The table lists formation energy, bulk modulus and volume per atom for 14 crystals that contain zinc. All values were calculated with PBEsol in GPAW.

```
crystal        structure  formation energy (eV/atom)  bulk modulus (GPa)  volume per atom (Å³)
Zn3Pb         Cu3Au type                        0.23               58.17                 18.82
Mn2ZnAl           P4/mmm                       -0.06              137.74                 12.77
Li2ZnGe            F-43m                       -0.33               54.69                 14.15
ZnCd2Te3            P3m1                       -0.37               44.28                 31.79
Zn2Cd2Te3Se         P3m1                       -0.40               46.88                 29.34
Mg2ZnPd           P4/mmm                       -0.41               76.40                 16.30
Zn2HgTeSe2          P3m1                       -0.43               54.48                 26.24
Zn3Te2S            I-4m2                       -0.49               58.04                 24.73
ZnCu2SiS4            I-4                       -0.60               90.81                 17.68
Zn3Al3As2PS3          Cm                       -0.65               75.74                 20.67
Mg2ZnCdSeS3         Amm2                       -1.00               59.30                 22.96
BaSrZnTeO6         F-43m                       -2.08              136.52                 12.93
CaZnF4              Cmmm                       -3.06               88.69                 13.56
MgSc4ZnO8          F-43m                       -3.17              158.19                 11.80
```

Of all entries, MgSc4ZnO8 has the highest bulk modulus (158.19 GPa) and ZnCd2Te3 the lowest (44.28 GPa). Crystals with a larger volume per atom mostly have a lower bulk modulus. Compare Zn3Al3As2PS3 with Li2ZnGe. Zn3Al3As2PS3 has the larger volume per atom, 20.67 Å³ against 14.15 Å³, and still its bulk modulus of 75.74 GPa is higher than the 54.69 GPa of Li2ZnGe. The mean bulk modulus is 50.15 GPa among the 3 crystals that contain cadmium and 89.95 GPa among the others.